With PBE+U in VASP 6.6.1, the maximum atomic spin moment, formation energy and band gap on the k-point mesh were calculated for 7 crystals of space group Pmmn. The table collects the results. Gaps under 0.1 eV are given as zero. Calculations of this kind do not show whether all of these crystals can be made. Some of them exist only on paper.

```
crystal	max. spin moment of an atom (μB)	formation energy (eV/atom)	gap on the k-point mesh (eV)
RbFeF4	4.4	-2.852	3.62
EuAlClF4	6.7	-3.683	2.79
NaLi4CrO4	2.8	-1.966	1.41
EuIn3Au3	6.7	-0.480	0.00
RbLi2MnO3	3.7	-1.831	1.09
VCdCoO4	2.7	-1.779	1.09
Eu6Si5C2	6.8	-0.240	0.00
```

Crystals with a larger band gap on the k-point mesh mostly have a lower formation energy, though not every pair follows this. For RbFeF4 and EuAlClF4 the tendency is reversed: band gap on the k-point mesh 3.62 eV against 2.79 eV, formation energy -2.852 eV/atom against -3.683 eV/atom, so RbFeF4 has the larger band gap on the k-point mesh but the higher formation energy.